**Silicon-doped crystals and their distance to the site's neighbours and change in volume per atom**

This update covers 11 silicon-doped crystals, with the distance to the site's neighbours and change in volume per atom of each calculated with PBE+D3(BJ) in VASP.

| crystal | crystal structure | defect | mean distance to neighbours (Å) | change in volume (%) |
|---|---|---|---|---|
| GaB3P2N2 | Cm | Si-doped, cell of 32 atoms | 1.9320 | 0.3 |
| Sb2TeSeS | R3m | Si-doped, cell of 35 atoms | 2.2003 | −0.3 |
| Ga3InS4 | P3m1 | Si-doped, cell of 32 atoms | 2.2691 | −0.7 |
| Ga3InSe2S2 | P3m1 | Si-doped, cell of 32 atoms | 2.3856 | −0.8 |
| GaIn3Te2Se2 | P3m1 | Si-doped, cell of 32 atoms | 2.4371 | −1.0 |
| Sb2TeSe2 | R-3m | Si-doped, cell of 35 atoms | 2.7706 | −1.3 |
| As4P | Cm | Si-doped, cell of 30 atoms | 2.4588 | −1.3 |
| BiSb5Te6 | P3m1 | Si-doped, cell of 36 atoms | 2.9262 | −1.4 |
| Bi3SbTe4Se2 | R3m | Si-doped, cell of 30 atoms | 2.8866 | −1.9 |
| BiSb3Te6 | R3m | Si-doped, cell of 30 atoms | 2.8939 | −2.1 |
| Se | P3_121 | Si-doped, cell of 27 atoms | 2.4235 | −3.4 |

At the top end of the distance to the site's neighbours column is Si-doped BiSb5Te6 (2.9262 Å), and at the bottom end is Si-doped GaB3P2N2 (1.9320 Å). Where the distance to the site's neighbours is larger, the change in volume per atom is usually smaller.

Si-doped Sb2TeSe2 and Si-doped Se go against this. The distance to the site's neighbours of Si-doped Sb2TeSe2 is larger (2.7706 Å versus 2.4235 Å), but its change in volume per atom, −1.3 %, is larger than the −3.4 % of Si-doped Se. For the 3 crystals that contain bismuth, the distance to the site's neighbours comes to 2.9022 Å on average, against 2.3596 Å for the remaining ones. The distance to the site's neighbours barely separates Si-doped Ga3InSe2S2 from Si-doped Se, at 2.3856 Å and 2.4235 Å, while the change in volume per atom does, at −0.8 % and −3.4 %.